We calculate band gaps for 13 crystals that contain sulfur with rev-vdW-DF2, running Quantum ESPRESSO 7.5, and list the results below. Before these calculations, another method, PBE+D3(BJ), relaxes the crystal structures. The mean atomic mass is not a calculated result. It follows directly from the formula.

| crystal | structure | band gap (eV) | mean atomic mass (u) |
|---|---|---|---|
| W2SeS3 | Pm | 0.873 | 90 |
| WSeS | R3m | 0.802 | 98 |
| W2Mo2SeS7 | Cm | 0.738 | 72 |
| Mo2SeS3 | P3m1 | 0.656 | 61 |
| MoSeS | R3m | 0.641 | 69 |
| ZrPtS4 | P2/m | 0.548 | 69 |
| ZrSn4Se2S8 | P3m1 | 0.493 | 65 |
| ZrMo2S6 | Cm | 0.000 | 53 |
| TaWS4 | Cm | 0.000 | 82 |
| Zr4TeSe6S | P3m1 | 0.000 | 83 |
| MoS2 | CdI2 type | 0.000 | 53 |
| Pt4Te3Se2S3 | P3m1 | 0.000 | 118 |
| Nb2W2SeS7 | P3m1 | 0.000 | 71 |

W2Mo2SeS7 matches Nb2W2SeS7 closely in mean atomic mass (72 u against 71 u) but not in band gap, where it has 0.738 eV against 0.000 eV. In this table the mean atomic mass and the band gap show no clear relation. Mean band gap: 0.467 eV for the 9 crystals that contain selenium, 0.137 eV for all others.